Calculated volume per atom, density of states near the Fermi level and density for crystals of space group Pm-3m that contain nitrogen

We take 9 crystals of space group Pm-3m that contain nitrogen and compare their volume per atom, density of states near the Fermi level and density, calculated with AM05 using SIESTA.

| crystal | volume per atom (Å³) | DOS within 0.2 eV of the Fermi level (states/eV per atom) | density (g/cm³) |
|---|---|---|---|
| Sc3InN | 17.41 | 0.5 | 5.029 |
| Y3InN | 21.78 | 0.4 | 6.032 |
| Zn3GaN | 13.94 | 0.4 | 6.669 |
| GaCd3N | 19.02 | 0.6 | 7.351 |
| GaCu3N | 12.12 | 0.4 | 7.516 |
| Mn3GaN | 10.39 | 0.7 | 7.947 |
| GaNi3N | 10.45 | 0.4 | 8.257 |
| GaCo3N | 10.13 | 0.8 | 8.539 |
| InNi3N | 11.18 | 0.4 | 9.057 |

Crystals with a higher density tend to have a smaller volume per atom, though not in every case. The trend fails for InNi3N and Mn3GaN. InNi3N leads in density, 9.057 g/cm³ to 7.947 g/cm³, and yet its volume per atom of 11.18 Å³ is larger than the 10.39 Å³ of Mn3GaN. Take the ratio that defines density, mean atomic mass over volume per atom. InNi3N has the larger volume, but its mean atomic mass is 61.0 u, against 49.7 u for Mn3GaN. That is why InNi3N comes out as the denser crystal. The 3 crystals that contain indium have a mean volume per atom of 16.79 Å³. For the others it is 12.68 Å³. The volume per atom spans from GaCo3N, at 10.13 Å³, to Y3InN, at 21.78 Å³.